### Surface energy and mean nearest-neighbour distance of films that contain silicon

The table below lists the surface energy and mean nearest-neighbour distance of 12 films that contain silicon, all calculated with PET-OMat-S+D3(BJ) in UPET.

```
crystal           crystal structure    film  surface energy (J/m²)  mean nearest-neighbour distance (Å)
Si2CN4(100)                    Aea2   8.3 Å                    1.4                                1.480
Si2N2O(110)                  Cmc2_1  18.9 Å                    2.1                                1.664
LiSiNO(100)                  Pca2_1  10.4 Å                    2.0                                1.695
TiSiC2(11-20)                P6_3mc   8.1 Å                    2.3                                1.883
FeSi(001)                     P2_13   6.6 Å                    3.0                                2.293
ZnSiAs2(110)                  I-42d   4.0 Å                    0.8                                2.330
Ti3Pt3SiGe2(100)              I-4m2   8.4 Å                    2.5                                2.504
Y2Ni2SiTe(11-20)                R3m   6.4 Å                    1.5                                2.514
HfPdSi(010)                    Pnma   7.7 Å                    2.8                                2.524
W2MoSi6(001)                   C222   6.6 Å                    2.6                                2.544
CaMgSi(010)                    Pnma   4.4 Å                    1.1                                2.711
CdSiBi2(110)                  I-42d  11.5 Å                    0.4                                2.737
```

Comparing the surface energy with the mean nearest-neighbour distance does not show a clear pattern for these crystals. The surface energy ranges from 0.4 J/m² for CdSiBi2(110) up to 3.0 J/m² for FeSi(001).